Computed lattice parameter b and Debye temperature in crystals of space group Pnnm

All lattice parameter b and Debye temperature values in the following table come from PBEsol calculations in Quantum ESPRESSO 7.5. The table covers 13 crystals of space group Pnnm.

```
crystal  b (Å)  elastic Debye temperature (K)
RuTe2    6.408                         339.01
RuAs2    6.176                         478.07
FeTe2    6.188                         373.48
FeAs2    5.919                         534.15
CdCl2    6.323                         207.54
RuP2     5.867                         656.27
CaF2     5.154                         392.13
CaCl2    6.382                         258.38
FeS2     5.333                         730.48
FeP2     5.581                         796.44
CaI2     7.482                         141.04
MgCl2    6.026                         357.02
FeSe2    5.686                         487.82
```

A larger lattice parameter b tends to come with a lower Debye temperature here, although the pattern is not strict. Among the exceptions I count RuP2 and CaF2. Here the crystal with the larger lattice parameter b, RuP2 (5.867 Å against 5.154 Å), has the higher Debye temperature (656.27 K against 392.13 K). RuTe2 and CdCl2 likewise go against the trend. I get 6.408 Å and 6.323 Å for the lattice parameter b of RuTe2 and CdCl2, so RuTe2 has the larger lattice parameter b. Its Debye temperature, however, is higher: 339.01 K for RuTe2 and 207.54 K for CdCl2. The Debye temperature ranges from 141.04 K for CaI2 up to 796.44 K for FeP2. I split the table into the 3 crystals that contain calcium and the remaining ones. Their mean Debye temperatures are 263.85 K and 496.03 K. Take the series FeS2 730.48 K, FeSe2 487.82 K, FeTe2 373.48 K. One element goes down its group step by step, and each step lowers the Debye temperature.